Calculated mean nearest-neighbour distance, bulk modulus and longitudinal speed of sound of crystals of space group Imma

For 15 crystals of space group Imma, the mean nearest-neighbour distance, bulk modulus and longitudinal speed of sound were calculated with PET-OMat-S. The program used was UPET. The table below shows the results.

| crystal | mean nearest-neighbour distance (Å) | bulk modulus (GPa) | longitudinal speed of sound (km/s) |
|---|---|---|---|
| NbCoAg | 2.6147 | 156.53 | 5.04 |
| Fe2RuSn3 | 2.6386 | 99.26 | 4.46 |
| NbCoCu | 2.5356 | 179.09 | 5.60 |
| Co2PtO4 | 2.0234 | 130.18 | 4.96 |
| KPbBi | 3.5307 | 23.52 | 2.09 |
| Mg2SnO4 | 2.0427 | 129.84 | 6.93 |
| GeSeS | 2.4998 | 43.79 | 4.01 |
| CoIrW | 2.5398 | 284.57 | 5.15 |
| LaAlRu | 2.7427 | 92.00 | 4.35 |
| LiSbTe2 | 3.0392 | 41.44 | 3.50 |
| Li2ZrTi | 2.9169 | 29.59 | 4.04 |
| CeCrRu | 2.6037 | 125.17 | 3.99 |
| AlCuRu | 2.5377 | 168.46 | 5.73 |
| MnAlInCo | 2.6671 | 108.82 | 4.82 |
| HfCoNi | 2.5615 | 173.21 | 4.74 |

KPbBi has the largest mean nearest-neighbour distance, 3.5307 Å. Co2PtO4 has the smallest, 2.0234 Å. Crystals with a larger mean nearest-neighbour distance mostly have a lower longitudinal speed of sound. This is a tendency, not a strict rule.

NbCoAg and GeSeS do not follow this tendency. NbCoAg has the larger mean nearest-neighbour distance (2.6147 Å against 2.4998 Å), but its longitudinal speed of sound is higher (5.04 km/s against 4.01 km/s). Although Co2PtO4 and Mg2SnO4 are almost equal in mean nearest-neighbour distance (2.0234 Å, 2.0427 Å), they differ clearly in longitudinal speed of sound (4.96 km/s, 6.93 km/s).